## Density and lattice parameter a in crystals of space group Pmc2_1 that contain selenium

Below are density and lattice parameter a for 7 crystals of space group Pmc2_1 that contain selenium. The values come from PET-OMat-S calculations run in UPET. Mean atomic masses come from the formulas, not from the calculations.

| crystal | density (g/cm³) | mean atomic mass (u) | a (Å) |
|---|---|---|---|
| Cd2SeS | 4.98 | 84.0 | 4.30 |
| Zn2SeS | 4.59 | 60.4 | 3.95 |
| ZnCdSe2 | 5.24 | 83.9 | 4.20 |
| Ti2SeS | 5.21 | 51.7 | 3.36 |
| CuBiTeSe | 6.94 | 119.8 | 4.22 |
| MgCdSe2 | 4.31 | 73.7 | 4.33 |
| CuAgP2Se2 | 5.02 | 65.2 | 3.79 |

Lattice parameter a and mean atomic mass tend to rise together. A larger lattice parameter a usually comes with a higher mean atomic mass. The tendency does not always hold. For MgCdSe2, the lattice parameter a is larger than for CuBiTeSe (4.33 Å against 4.22 Å), and still its mean atomic mass is lower (73.7 u against 119.8 u). 4.33 Å for MgCdSe2 is the largest lattice parameter a listed. The smallest is 3.36 Å, for Ti2SeS.